For this exercise we took 16 crystals that contain oxygen and calculated their band gaps with PBE, using GPAW with local orbitals. The results are in the table. Note for beginners: the mean atomic mass was obtained from the chemical formula alone, not from the calculations.

```
crystal	structure	band gap (eV)	mean atomic mass (u)
ZrSiO4	Fmmm	4.00	30.55
Ba2HfO4	I4/mmm	3.43	73.88
SiGeO4	Fmmm	3.81	27.45
TiVO4	I-4m2	0.00	27.13
Zn2P2O7	C2/m	3.55	27.70
Mg4NbAlO8	I-4	3.46	24.65
AuHO2	Pmn2_1	0.00	57.49
PbSbAsO6	P312	1.91	55.54
SnSiO4	I4_1/a	1.57	35.13
HfO2	Pca2_1	4.24	70.16
MgZn2CdO4	Pm	0.72	41.43
HfTiW2O8	Pmmm	0.00	60.17
AlIn3O6	R32	1.50	46.74
TiO2	Pnma	2.83	26.62
Mg3In2SiO8	Cm	2.19	32.76
W2MoO9	P4/mmm	0.00	50.64
```

The mean atomic mass alone did not fix the band gap. For example, SiGeO4 (27.45 u) and TiVO4 (27.13 u) were very close in mean atomic mass, but their band gap values, 3.81 eV and 0.00 eV, were clearly apart. In this set of crystals, the mean atomic mass told us little about the band gap. We saw no clear pattern between them. The mean band gap was 0.94 eV for the 3 crystals that contain titanium and 2.34 eV for all the others.